Calculations with r2SCAN+SOC in the unnamed code provided the densities of states near the Fermi level of 11 crystals that contain niobium, which are summarized in the table below. Structural relaxation had been done separately, with r2SCAN, prior to the calculations reported here. The mean atomic mass listed in the table is not a calculated result. It follows directly from the chemical formula.

| crystal | structure | DOS within 0.2 eV of the Fermi level (states/eV per atom) | mean atomic mass (u) |
|---|---|---|---|
| TiNb2Mo3 | P4/mmm | 1.08 | 87 |
| TaNb3P4 | R-3m | 0.72 | 73 |
| Ta2NbWMo2 | Cmm2 | 0.69 | 138 |
| Nb2Mo3 | C2/m | 0.52 | 95 |
| Ta2NbW5 | I4/mmm | 0.43 | 172 |
| TiTa2NbN4 | R3m | 0.42 | 70 |
| ZrTiNb2N4 | P4mm | 0.42 | 48 |
| ZrTaNb2N4 | P4mm | 0.40 | 64 |
| HfNb2N3 | I4/mmm | 0.31 | 68 |
| TiTa2NbC4 | I-4m2 | 0.31 | 69 |
| Nb2AlN | P6_3/mmc | 0.26 | 57 |

The density of states near the Fermi level ranges from 0.26 states/eV per atom for Nb2AlN to 1.08 states/eV per atom for TiNb2Mo3. There is a general tendency for the density of states near the Fermi level to be higher in crystals whose mean atomic mass is higher. Against this trend, Ta2NbW5 has a higher mean atomic mass than TiNb2Mo3 (172 u versus 87 u), and still the density of states near the Fermi level of Ta2NbW5 is lower: 0.43 states/eV per atom against 1.08 states/eV per atom. A further exception appears for HfNb2N3 and ZrTiNb2N4. Here HfNb2N3 has a higher mean atomic mass, 68 u compared with 48 u, but a density of states near the Fermi level that is lower, 0.31 states/eV per atom compared with 0.42 states/eV per atom.